# Calculated change in volume per atom, maximum gap near the Fermi level and distance to the site's neighbours of copper-doped crystals

This table collects the calculated change in volume per atom, maximum gap near the Fermi level and distance to the site's neighbours of 9 copper-doped crystals. GPAW serves for all calculations, which use PBEsol.

| crystal | crystal structure | defect | change in volume (%) | max. gap near the Fermi level (eV) | mean distance to neighbours (Å) |
|---|---|---|---|---|---|
| Cs2NaAlCl6 | Fm-3m | Cu-doped, cell of 40 atoms | 0.601 | 3.256 | 2.9082 |
| ZnGeO3 | R-3 | Cu-doped, cell of 40 atoms | −0.110 | 1.172 | 2.0191 |
| Cd2HgF6 | P-3m1 | Cu-doped, cell of 36 atoms | −0.161 | 0.613 | 2.2957 |
| CaSe | rock salt | Cu-doped, cell of 32 atoms | −0.304 | 1.781 | 2.8050 |
| ZnS | P6_3mc | Cu-doped, cell of 36 atoms | −0.762 | 1.756 | 2.2720 |
| Ge2TeS | Cm | Cu-doped, cell of 32 atoms | −1.139 | 0.338 | 2.9392 |
| CdP2 | I4_122 | Cu-doped, cell of 24 atoms | −3.168 | 0.646 | 2.3650 |
| Ge6Te5S | P1 | Cu-doped, cell of 24 atoms | −3.193 | 0.283 | 2.8596 |
| Ca2Br3Cl | Pm | Cu-doped, cell of 24 atoms | −3.777 | 3.358 | 2.5956 |

The entries do not reveal a consistent dependence of the change in volume per atom on the distance to the site's neighbours. Of all entries, Cu-doped Ge2TeS shows the largest distance to the site's neighbours, at 2.9392 Å, while Cu-doped ZnGeO3 shows the smallest distance to the site's neighbours, at 2.0191 Å.